The table below lists the distance to the site's neighbours and change in volume per atom of 13 point defects in crystals that contain arsenic, which I calculated with PBE in CP2K.

| crystal | crystal structure | defect | mean distance to neighbours (Å) | change in volume (%) |
|---|---|---|---|---|
| TiCdAsP | R3m | 25% O | 2.613 | -0.96 |
| Nb6AsP5 | C2 | 16.7% Ti | 2.549 | -0.47 |
| ZnSnAsP | Pmm2 | 12.5% Si | 2.498 | -0.38 |
| Al2InAsP2 | Imm2 | Cd-doped, cell of 30 atoms | 2.621 | -0.26 |
| TaNbAsP | Cm | 16.7% Si | 2.576 | 0.46 |
| Sn4As3P | Pm-3m | S-doped, cell of 32 atoms | 2.971 | 0.52 |
| Ca2AsCl | P3m1 | Cu-doped, +1.5% biaxial strain in the (0001) plane, cell of 36 atoms | 2.779 | 0.65 |
| BaAgAs | P6_3/mmc | Cd-doped, cell of 24 atoms | 2.730 | 1.04 |
| Ga4AsPN2 | P3m1 | 6.25% Cd | 2.319 | 1.10 |
| BAs | zinc blende | Sb-doped, cell of 32 atoms | 2.226 | 1.92 |
| Ge3As4 | I-43d | Ce-doped, cell of 28 atoms | 2.928 | 2.21 |
| Al5GaAs6 | Pmm2 | Sn-doped, cell of 24 atoms | 2.643 | 2.44 |
| CaFe2As2 | I4/mmm | 25% Ru | 2.410 | 3.03 |

Of all the crystals in the table, S-doped Sn4As3P came out with the largest distance to the site's neighbours, 2.971 Å, while Sb-doped BAs came out with the smallest distance to the site's neighbours, 2.226 Å. I could not see any clear link between the distance to the site's neighbours and the change in volume per atom in these results.